# A table of transverse speed of sound, bulk modulus and shear modulus for crystals of space group Cm

This table covers 14 crystals of space group Cm. For each, it gives the transverse speed of sound, bulk modulus and shear modulus, calculated with PET-OMat-S in UPET 0.3.1.

```json
[
  {"crystal": "Ti3CrCN3", "transverse speed of sound (km/s)": 5.4, "bulk modulus (GPa)": 255.2, "shear modulus (GPa)": 155.99},
  {"crystal": "Zr2Ti3MoN6", "transverse speed of sound (km/s)": 4.4, "bulk modulus (GPa)": 250.8, "shear modulus (GPa)": 125.98},
  {"crystal": "Ga6AsN5", "transverse speed of sound (km/s)": 3.6, "bulk modulus (GPa)": 129.0, "shear modulus (GPa)": 75.09},
  {"crystal": "Al4As3P", "transverse speed of sound (km/s)": 3.6, "bulk modulus (GPa)": 68.9, "shear modulus (GPa)": 41.69},
  {"crystal": "Al3In3P2N4", "transverse speed of sound (km/s)": 3.0, "bulk modulus (GPa)": 107.8, "shear modulus (GPa)": 41.64},
  {"crystal": "Si2GeSn5", "transverse speed of sound (km/s)": 2.4, "bulk modulus (GPa)": 43.8, "shear modulus (GPa)": 27.71},
  {"crystal": "Ni2PdPt2", "transverse speed of sound (km/s)": 2.1, "bulk modulus (GPa)": 203.1, "shear modulus (GPa)": 68.14},
  {"crystal": "AlGaIn2Sb4", "transverse speed of sound (km/s)": 2.1, "bulk modulus (GPa)": 40.2, "shear modulus (GPa)": 21.87},
  {"crystal": "Al3InBi3As", "transverse speed of sound (km/s)": 1.9, "bulk modulus (GPa)": 42.1, "shear modulus (GPa)": 21.43},
  {"crystal": "ZnCd9Hg2S12", "transverse speed of sound (km/s)": 1.9, "bulk modulus (GPa)": 53.5, "shear modulus (GPa)": 17.95},
  {"crystal": "MgZnCd2Te4", "transverse speed of sound (km/s)": 1.7, "bulk modulus (GPa)": 36.0, "shear modulus (GPa)": 14.22},
  {"crystal": "Ag4TeSeS4", "transverse speed of sound (km/s)": 1.7, "bulk modulus (GPa)": 61.0, "shear modulus (GPa)": 17.12},
  {"crystal": "ZnInAgTe3", "transverse speed of sound (km/s)": 1.6, "bulk modulus (GPa)": 37.3, "shear modulus (GPa)": 14.41},
  {"crystal": "Ba3SrPb4", "transverse speed of sound (km/s)": 1.4, "bulk modulus (GPa)": 23.6, "shear modulus (GPa)": 12.19}
]
```

For bulk modulus, Ti3CrCN3 stands at the top with 255.2 GPa. Ba3SrPb4 stands at the bottom with 23.6 GPa. A trend links the two properties. When the bulk modulus is higher, the shear modulus is usually higher as well. Compare Ag4TeSeS4 with AlGaIn2Sb4. The bulk modulus of Ag4TeSeS4 is higher, at 61.0 GPa against 40.2 GPa. But its shear modulus is lower, at 17.12 GPa against 21.87 GPa. On average, the bulk modulus is 185.7 GPa for the 4 crystals that contain nitrogen. For the rest, it is 61.0 GPa.

The results do not establish that all these crystals can be prepared. A number of them are known only in theory.